## Computed densities in a set of crystals of three elements

For 13 crystals of three elements, the densities were calculated with PBE, using VASP. The results are given in the following table. The column for mean atomic mass is obtained from the formula of each crystal and not from the calculations.

| crystal | structure | density (g/cm³) | mean atomic mass (u) |
|---|---|---|---|
| CaAlF5 | C2/c | 2.82 | 23.2 |
| Al4SbAs3 | Amm2 | 3.75 | 56.8 |
| CoPO3 | P4mm | 4.37 | 27.6 |
| Al2GaSb3 | Imm2 | 4.48 | 81.5 |
| Mg3Zn5Te8 | Pm | 4.49 | 88.8 |
| Zr2SeO3 | Pmm2 | 4.68 | 51.6 |
| GaAlSb2 | Pmn2_1 | 4.69 | 85.1 |
| GeSn2Pb | R3m | 6.10 | 129.3 |
| TaNb2P3 | Amm2 | 7.96 | 76.6 |
| NaTl2Bi | Heusler | 8.56 | 160.2 |
| GaAuBi2 | P3m1 | 8.58 | 171.2 |
| Hf3SnO8 | Amm2 | 9.46 | 65.2 |
| Hf3TaC4 | P4/mmm | 13.04 | 95.6 |

The data show that a higher mean atomic mass is usually found alongside a higher density. Against the tendency, Hf3SnO8 shows a higher density than Mg3Zn5Te8 (9.46 g/cm³ against 4.49 g/cm³) together with a lower mean atomic mass (65.2 u against 88.8 u). Mg3Zn5Te8 is the less dense of the two even though its atoms are heavier. The reason is that they take up more room, with a volume per atom of 32.853 Å³ against 11.440 Å³ for Hf3SnO8. Since density is the mean atomic mass divided by the volume per atom, the larger volume outweighs the heavier atoms. Another exception is found for Zr2SeO3 and Al2GaSb3. Although Zr2SeO3 has the higher density (4.68 g/cm³, against 4.48 g/cm³ for Al2GaSb3), its mean atomic mass of 51.6 u is lower than that of Al2GaSb3, which is 81.5 u. The volume per atom accounts for the density of Al2GaSb3 falling below that of Zr2SeO3 despite its heavier atoms: 30.179 Å³ for Al2GaSb3, against 18.314 Å³. As density equals mean atomic mass divided by volume per atom, the extra room more than offsets the additional mass. Among these crystals the density is highest for Hf3TaC4 (13.04 g/cm³) and lowest for CaAlF5 (2.82 g/cm³). A mean density of 3.94 g/cm³ is found for the 4 crystals that contain aluminium, and one of 7.47 g/cm³ for the others.